### Crystals that contain gallium: volume per atom, minimum direct gap and effective hole mass

The volume per atom, minimum direct gap and effective hole mass shown below were computed for 12 crystals that contain gallium using PBEsol in VASP 6.6.1. Note that the mean atomic mass is determined by the composition, not by the calculations.

```
crystal               volume per atom (Å³)  minimum direct gap (eV)  mean atomic mass (u)  hole mass (mₑ)
Al3Ga2In2Sb7 (I-4m2)                30.536                    0.405                    93           0.072
ZnGa2Te4 (I-4)                      29.589                    1.103                   102           0.190
Al2GaIn2As5 (Cm)                    24.818                    0.551                    73           0.100
Al2Ga6As7P (P3m1)                   22.424                    0.623                    64           0.148
AlGa2As2P (I-4m2)                   21.866                    1.271                    58           0.171
Al2GaInP4 (P-42m)                   21.497                    1.534                    45           0.278
Al3Ga5As4P4 (Cm)                    21.464                    1.418                    53           0.188
Al3Ga3InP7 (Cm)                     20.942                    1.524                    44           0.286
Ga3AsP2 (P-4m2)                     20.908                    1.261                    58           0.170
Ga3Ru (P4_2/mnm)                    17.344                    0.721                    78           0.265
VGaO4 (Cmcm)                        11.525                    3.187                    31           1.758
LaYGa2O6 (Fm-3m)                    11.239                    2.957                    46           0.794
```

The largest minimum direct gap in the table belongs to VGaO4 (3.187 eV), and the smallest to Al3Ga2In2Sb7 (0.405 eV). A larger effective hole mass generally goes along with a larger minimum direct gap in this set. An example of an exception is provided by Ga3Ru and AlGa2As2P. The effective hole mass is larger for Ga3Ru (0.265 mₑ) than for AlGa2As2P (0.171 mₑ), but the minimum direct gap is smaller for Ga3Ru, at 0.721 eV against 1.271 eV.